# Ionisation energy, minimum direct gap and electron affinity of films with (10-10) faces

I calculated the ionisation energy, minimum direct gap and electron affinity of 11 films with (10-10) faces with PBEsol, running Quantum ESPRESSO, and set out the values in the table below.

```
crystal            crystal structure                    film  ionisation energy (eV)  minimum direct gap (eV)  electron affinity (eV)
CsRbCl2(10-10)                 P-3m1                  12.0 Å                   6.276                      4.6                   1.747
SiC(10-10)                  wurtzite        10.7 Å, H-capped                   4.949                      2.9                   2.361
SrNiO3(10-10)                 P6_3mc                  13.9 Å                   4.176                      1.3                   3.107
Al2BN3(10-10)                      –   8 Å, B at the surface                   6.507                      3.3                   3.207
MgZn3Cd2S6(10-10)               P31m                   5.9 Å                   6.214                      2.5                   3.712
Ge(10-10)                        R-3         6.4 Å, H-capped                   4.797                      0.9                   3.914
GaP(10-10)                         –  10 Å, P at the surface                   5.241                      1.4                   3.934
ZnS(10-10)                    P6_3mc                  10.9 Å                   5.146                      1.0                   4.150
Ga3P2N(10-10)                      –  10 Å, N at the surface                   5.029                      0.8                   4.232
BP(10-10)                   wurtzite                  11.0 Å                   5.004                      1.4                   4.542
SiO2(10-10)                   P3_121                   5.7 Å                   8.623                      3.5                   5.167
```

There is a tendency, though not a strict one, for the minimum direct gap to increase with the ionisation energy. I note an exception in ZnS(10-10) and SiC(10-10). Although ZnS(10-10) has a higher ionisation energy (5.146 eV) than SiC(10-10) (4.949 eV), its minimum direct gap of 1.0 eV is smaller than the 2.9 eV found for SiC(10-10). The ionisation energy hardly distinguishes CsRbCl2(10-10) from MgZn3Cd2S6(10-10), being 6.276 eV and 6.214 eV respectively. Their minimum direct gap does: 4.6 eV for CsRbCl2(10-10), 2.5 eV for MgZn3Cd2S6(10-10). The 3 crystals that contain phosphorus have a mean minimum direct gap of 1.2 eV, the others one of 2.5 eV. No crystal in the table exceeds CsRbCl2(10-10) in minimum direct gap (4.6 eV), and none falls below Ga3P2N(10-10) (0.8 eV).